The table below lists the gap between filled and empty levels and maximum shift of a host atom of 8 point defects in crystals that contain oxygen, calculated with PBE in Quantum ESPRESSO 7.5.

| crystal | crystal structure | defect | gap between filled and empty levels (eV) | max. shift of a host atom (Å) |
|---|---|---|---|---|
| CsAlO2 | Fd-3m | Al vacancy, cell of 31 atoms | 0.05 | 0.9 |
| NaLiO | P6_3/mmc | Na vacancy, cell of 23 atoms | 0.00 | 0.3 |
| MgSiO3 | R32 | Mg-on-Si antisite, cell of 40 atoms | 0.00 | 0.2 |
| Li2O | antifluorite | O vacancy, cell of 47 atoms | 2.32 | 0.1 |
| NaLiNb2O6 | R3 | Na interstitial, cell of 41 atoms | 0.00 | 0.5 |
| LaAlO3 | I4/mcm | O interstitial, cell of 41 atoms | 4.02 | 0.7 |
| Au2O3 | Fdd2 | O vacancy (2-fold site), cell of 29 atoms | 0.58 | 0.2 |
| WMoO6 | P4cc | W vacancy, cell of 31 atoms | 0.00 | 0.2 |

In this table, the gap between filled and empty levels and the maximum shift of a host atom show no clear relation to each other.